The table below covers 11 point defects in crystals that contain gallium. For each one it gives the defect formation energy and maximum shift of a host atom as I computed them with r2SCAN in the unnamed plane-wave code.

| crystal | crystal structure | defect | defect formation energy (eV) | max. shift of a host atom (Å) |
|---|---|---|---|---|
| Al3GaSbN3 | – | Sb vacancy, sheet, cell of 31 atoms | 0.060 | 0.33 |
| ScZrGa2Ge2 | Amm2 | Sc-on-Ge antisite (next to 4 Ga, 2 Ge, 4 Sc and 2 Zr), cell of 36 atoms | 0.141 | 0.20 |
| AlGaBi2 | P3m1 | Bi-on-Ga antisite, cell of 36 atoms | 1.142 | 0.31 |
| YGa3Pt | I-4m2 | Y-on-Pt antisite, cell of 25 atoms | 2.598 | 0.20 |
| Ga3In2Sb5 | C2 | In vacancy, cell of 29 atoms | 2.726 | 0.37 |
| GaIn3P4 | Amm2 | P-on-Ga antisite, cell of 32 atoms | 2.807 | 0.18 |
| AlGa2InO6 | Cm | O vacancy (next to 2 Ga and 1 In), cell of 29 atoms | 3.329 | 0.53 |
| Ga3AsN2 | Cmc2_1 | As vacancy, cell of 35 atoms | 3.501 | 0.48 |
| Y3Al2GaIn2N8 | Cm | N vacancy (next to 2 Al, 1 Ga and 3 Y), cell of 31 atoms | 3.800 | 0.27 |
| Al3Ga4Sb7 | R3m | Sb vacancy (site 3 of 7), cell of 41 atoms | 3.824 | 0.83 |
| GaIn3N4 | P-43m | In vacancy, cell of 31 atoms | 6.161 | 0.19 |

For these entries the maximum shift of a host atom and the defect formation energy look unrelated, at least without a clear trend one way or the other. The defect formation energy ranges from 0.060 eV for the Sb vacancy in Al3GaSbN3 up to 6.161 eV for the In vacancy in GaIn3N4. The mean defect formation energy is 3.765 eV among the 5 crystals that contain indium, against 1.878 eV among those that don't. All defects here are neutral, with energies given for atoms exchanged with the pure elements.